# Band gap and energy above the bulk of sheets that contain selenium

The band gap and energy above the bulk shown here for 6 sheets that contain selenium were not measured but calculated, with PBEsol+D3(BJ) as implemented in SIESTA.

```json
[
  {"crystal": "BiSbTe2Se", "form": "3 layers", "band gap (eV)": 0.3, "energy above the bulk (J/m²)": 0.91},
  {"crystal": "Sb2As2Te5Se", "form": "single layer", "band gap (eV)": 0.7, "energy above the bulk (J/m²)": 0.84},
  {"crystal": "BiSbSe3", "form": "3 layers", "band gap (eV)": 0.2, "energy above the bulk (J/m²)": 0.71},
  {"crystal": "HgPbTeSe", "form": "single layer", "band gap (eV)": 0.7, "energy above the bulk (J/m²)": 0.59},
  {"crystal": "Ga2In2TeSe3", "form": "2 layers", "band gap (eV)": 1.0, "energy above the bulk (J/m²)": 0.50},
  {"crystal": "GaSe", "form": "3 layers", "band gap (eV)": 1.4, "energy above the bulk (J/m²)": 0.49}
]
```

The band gap was largest for GaSe, at 1.4 eV, and smallest for BiSbSe3, at 0.2 eV. In most cases, a larger band gap was accompanied by a lower energy above the bulk.

A comparison of BiSbTe2Se and BiSbSe3 gave a contrary result: BiSbTe2Se had a larger band gap (0.3 eV, against 0.2 eV for BiSbSe3), but its energy above the bulk was higher (0.91 J/m², against 0.71 J/m²). A mean band gap of 0.4 eV was found for the 3 crystals that contain antimony, and one of 1.0 eV for the rest.